Table entries give the density and mean nearest-neighbour distance for 16 crystals that contain nitrogen. These values come from PET-OMat-S calculations carried out in UPET. The mean atomic mass requires no calculation of the crystal. It is fixed by the composition.

| crystal | structure | density (g/cm³) | mean nearest-neighbour distance (Å) | mean atomic mass (u) |
|---|---|---|---|---|
| ZrHf6N7 | C2/m | 12.75 | 2.254 | 90.0 |
| TiWN2 | P4/mmm | 10.83 | 2.148 | 64.9 |
| TaNbVN3 | P3m1 | 9.88 | 2.169 | 61.1 |
| ZrNb5N6 | C2/m | 7.88 | 2.201 | 53.3 |
| TaNb5N6 | R3 | 7.52 | 1.997 | 60.8 |
| Nb2VN3 | I4/mmm | 7.33 | 2.114 | 46.5 |
| Zr4C3N | R-3m | 6.70 | 2.322 | 51.9 |
| Ga2In3BN6 | Cm | 6.30 | 1.889 | 48.2 |
| Al2GaIn9N12 | P31m | 6.20 | 2.075 | 55.2 |
| Ti3NbN4 | R-3m | 6.10 | 2.135 | 36.6 |
| Ga5InN6 | Cm | 6.09 | 1.978 | 45.6 |
| AlIn3SbN3 | Pmm2 | 6.01 | 2.157 | 66.9 |
| Ge3N4 | I-43d | 5.58 | 1.863 | 39.1 |
| Ti5NbC2N2 | C2 | 5.38 | 2.105 | 38.4 |
| ScGaInN3 | Cm | 5.36 | 2.032 | 45.3 |
| SrMgZnN2 | P2/m | 4.79 | 2.248 | 41.1 |

The density ranges from 4.79 g/cm³ for SrMgZnN2 to 12.75 g/cm³ for ZrHf6N7. The density and the mean atomic mass tend to increase together. Nb2VN3 and AlIn3SbN3 run against this tendency. Nb2VN3 has the higher density (7.33 g/cm³ against 6.01 g/cm³), yet its mean atomic mass is lower (46.5 u against 66.9 u). Heavier atoms do not make AlIn3SbN3 denser than Nb2VN3. The atoms of AlIn3SbN3 occupy more room, 18.480 Å³ per atom compared with 10.532 Å³. Because density is mean atomic mass over volume per atom, the larger volume leads to the lower density. Ti3NbN4 and ScGaInN3 form a second exception. Ti3NbN4 has the higher density of the two, at 6.10 g/cm³ against 5.36 g/cm³. Its mean atomic mass, however, is lower than that of ScGaInN3, at 36.6 u against 45.3 u. Of the two, ScGaInN3 is the less dense, although its atoms are heavier. The reason is that its atoms take up more room, with a volume per atom of 14.031 Å³ against 9.961 Å³ for Ti3NbN4. Density is the mean atomic mass divided by the volume per atom. The larger volume therefore outweighs the higher mass. Among the 3 entries that contain zirconium, the mean density is 9.11 g/cm³. Among the other entries, it is 6.72 g/cm³. With densities of 6.10 g/cm³ and 6.01 g/cm³, Ti3NbN4 and AlIn3SbN3 are close in density. In mean atomic mass they are far apart, at 36.6 u and 66.9 u.